Calculated with PET-OMat-S+D3(BJ) in UPET: defect formation energy and maximum shift of a host atom for 6 point defects in crystals that contain tin.

| crystal | crystal structure | defect | defect formation energy (eV) | max. shift of a host atom (Å) |
|---|---|---|---|---|
| ZrSnSe2S2 | P3m1 | Se-on-S antisite (next to 3 Zr), cell of 24 atoms | 0.48 | 0.0 |
| GeSnBi4Te4Se4 | – | Se vacancy (site 1 of 4), sheet, cell of 27 atoms | 1.62 | 0.4 |
| SnSe2 | CdI2 type | Se vacancy, −1% biaxial strain in the (0001) plane, cell of 26 atoms | 1.53 | 0.2 |
| Ge3Sn3N8 | C2 | H interstitial, cell of 29 atoms | −0.25 | 0.2 |
| Sn3SeS5 | P3m1 | S vacancy (site 2 of 5), cell of 35 atoms | 1.86 | 0.7 |
| Cu2ZnSnS4 | I-42m | Cu vacancy, cell of 31 atoms | 0.58 | 0.1 |

Crystals with a larger maximum shift of a host atom mostly have a higher defect formation energy, with some exceptions. The H interstitial in Ge3Sn3N8 and the Cu vacancy in Cu2ZnSnS4 go against this: the H interstitial in Ge3Sn3N8 has the larger maximum shift of a host atom (0.2 Å against 0.1 Å) but the lower defect formation energy (−0.25 eV against 0.58 eV). Maximum shift of a host atom is largest for the S vacancy in Sn3SeS5 (0.7 Å) and smallest for the Se-on-S antisite in ZrSnSe2S2 (0.0 Å). Neutral defects only. Energies assume exchange of atoms with the pure elements.